Calculated density and Poisson's ratio of crystals of three elements

Using SevenNet at the SevenNet-0 level, we calculated the density and Poisson's ratio of 14 crystals of three elements. The table summarizes the results.

```
crystal            density (g/cm³)  Poisson's ratio
Zr4Se3S5 (Cm)                4.225            0.264
TaNb3S8 (P2/m)               4.746            0.284
AlInP2 (P-4m2)               3.607            0.310
GaWS4 (C2/m)                 5.222            0.311
Al3GaSe6 (Cm)                4.531            0.315
Ga2SbAs (P-4m2)              5.217            0.325
YMn2O4 (C2/c)                4.636            0.329
HfVN2 (P-6m2)               10.431            0.350
AlIn5Sb6 (Cm)                5.199            0.353
Mn3FeIr12 (Im-3m)           18.869            0.382
Al2NiCu (Cm)                 5.710            0.393
AlCuPd2 (Pmma)               8.981            0.417
HgSbTe2 (P-6m2)              6.323            0.423
Cu5Au5Sn2 (P2)              12.979            0.457
```

With 0.457, Cu5Au5Sn2 shows the highest Poisson's ratio. Zr4Se3S5 shows the lowest, with 0.264. A higher Poisson's ratio mostly goes with a higher density. Compared with GaWS4, YMn2O4 has a higher Poisson's ratio, 0.329 against 0.311, and nevertheless a lower density, 4.636 g/cm³ against 5.222 g/cm³. Al2NiCu and HfVN2 break the trend as well: the Poisson's ratio of Al2NiCu is higher (0.393 against 0.350), while its density is lower (5.710 g/cm³ against 10.431 g/cm³). Crystals that contain copper, 3 in number, average 0.422 in Poisson's ratio, while the rest average 0.331.